# The effective electron mass and band gap of crystals that contain barium

This table holds calculated effective electron mass and band gap for 8 crystals that contain barium. The method was PBE, run in Quantum ESPRESSO. Mean atomic mass depends only on the formula. It is not a result of the calculations.

| crystal | electron mass (mₑ) | band gap (eV) | mean atomic mass (u) |
|---|---|---|---|
| BaBPF10 (P-62m) | 0.718 | 7.210 | 28.4 |
| BaTiAlBO6 (R3) | 2.070 | 3.855 | 31.9 |
| BaSrZrTiO6 (Pm) | 0.713 | 2.337 | 46.0 |
| Ba2SbPO6 (Fm-3m) | 0.381 | 1.904 | 52.3 |
| Ba2BiSbO6 (Fm-3m) | 0.315 | 1.643 | 70.1 |
| BaCu2O2 (I4_1/amd) | 0.363 | 1.397 | 59.3 |
| Ba3Ti2PbO9 (Amm2) | 0.559 | 1.220 | 57.3 |
| Ba4Zn2Bi2AsP (Cm) | 0.451 | 0.397 | 120.4 |

The band gap ranges from 0.397 eV for Ba4Zn2Bi2AsP to 7.210 eV for BaBPF10. Where the band gap is larger, the mean atomic mass is mostly lower. Ba2BiSbO6 and Ba3Ti2PbO9 break the tendency. With 1.643 eV, the band gap of Ba2BiSbO6 is larger than the 1.220 eV of Ba3Ti2PbO9. Its mean atomic mass, 70.1 u, is higher than the 57.3 u of Ba3Ti2PbO9. PBE usually gives band gaps below the measured values.